The following table holds calculated substitution energy, distance to the site's neighbours and change in volume per atom for 14 yttrium-doped crystals. The calculations used PET-OMat-S and were run in UPET 0.3.1.

```
crystal,crystal structure,defect,substitution energy (eV),mean distance to neighbours (Å),change in volume (%)
GdCo5,P6/mmm,"Y-doped, cell of 36 atoms",-0.2,3.05,-0.222
LaB6,Pm-3m,"Y-doped, cell of 56 atoms",1.1,3.04,-0.532
ScTe,NiAs type,"Y-doped, +1% biaxial strain in the (0001) plane, cell of 36 atoms",-0.2,3.04,0.831
RbLaS2,R-3m,"Y-doped, cell of 28 atoms",0.2,2.81,-1.595
ZnSnP2,I-42d,"Y-doped, cell of 32 atoms",-1.0,2.67,1.353
BaSb2O6,P-31m,"Y-doped, cell of 54 atoms",-0.1,2.49,-3.381
La2O3,P-3m1,"Y-doped, cell of 30 atoms",0.0,2.44,-1.435
GdBi2IO4,P4/mmm,"Y-doped, cell of 32 atoms",-0.2,2.41,-0.424
Sc2O3,C2/m,"Y-doped, cell of 45 atoms",-0.1,2.27,1.354
ZrHf3O8,Amm2,"Y-doped, cell of 24 atoms",2.1,2.26,2.770
LiNbO3,R3c,"Y-doped, cell of 40 atoms",2.7,2.24,3.671
Zr2HfTiO8,I-4,"Y-doped, cell of 48 atoms",1.2,2.23,1.384
IrO2,P4_2/mnm,"Y-doped, cell of 24 atoms",-5.9,2.17,4.254
Mg3Zn5O8,Pm,"Y-doped, cell of 32 atoms",-0.8,2.15,3.424
```

As a tendency, the change in volume per atom is smaller in those crystals whose distance to the site's neighbours is larger. Y-doped GdCo5 and Y-doped BaSb2O6 depart from this pattern. The distance to the site's neighbours is larger for Y-doped GdCo5 (3.05 Å) than for Y-doped BaSb2O6 (2.49 Å), yet the change in volume per atom of Y-doped GdCo5, at -0.222 %, is larger than the -3.381 % found for Y-doped BaSb2O6. Among the crystals, 3 contain lanthanum. Their changes in volume per atom average -1.187 %, those of the others 1.365 %. All defects are taken as neutral. Their energies are given for atoms exchanged with the pure elements.